We calculate the elastic constant C44, elastic constant C33 and density of 18 crystals of space group P4/mmm with MACE-MPA-0, using MACE 0.3.16, and collect the results in the table below.

| crystal | C44 (GPa) | C33 (GPa) | density (g/cm³) |
|---|---|---|---|
| Rb6BiAs | 8.8 | 13.92 | 3.9 |
| K6BiAs | 10.7 | 14.85 | 2.9 |
| Na6BiAs | 21.5 | 21.58 | 3.4 |
| CaCuSe2 | 7.5 | 66.24 | 4.6 |
| CaTiSeO2 | 25.8 | 128.61 | 4.1 |
| Hf2ZnPd | 63.2 | 145.44 | 12.1 |
| CdPdO2 | 12.5 | 175.97 | 8.2 |
| CoPtSi4 | 43.3 | 203.97 | 7.0 |
| EuTiSO2 | 44.9 | 215.44 | 5.8 |
| Ba2SrRu3O9 | 69.6 | 226.78 | 6.8 |
| ScV4N5 | 7.7 | 230.26 | 3.5 |
| Fe3Co2Ni | 132.3 | 234.61 | 8.1 |
| TiCo2Ag | 121.2 | 237.74 | 8.5 |
| SrNb2PbO6 | 37.9 | 280.47 | 7.0 |
| GaCuO2 | 56.4 | 292.01 | 6.6 |
| FeCoNiPt | 128.3 | 325.79 | 12.1 |
| RbLaHf2O6 | 83.5 | 345.51 | 7.9 |
| HfRu2Ge | 90.1 | 438.65 | 12.3 |

For elastic constant C33, the values run between 13.92 GPa for Rb6BiAs and 438.65 GPa for HfRu2Ge. The table shows a tendency for elastic constant C33 and elastic constant C44 to rise together. One departure is seen for ScV4N5, whose elastic constant C33 of 230.26 GPa is higher than the 128.61 GPa of CaTiSeO2, while its elastic constant C44 of 7.7 GPa is lower than the 25.8 GPa of CaTiSeO2. The series Na6BiAs 21.58 GPa, K6BiAs 14.85 GPa, Rb6BiAs 13.92 GPa replaces one element by the next one down its group, and the elastic constant C33 drops each time.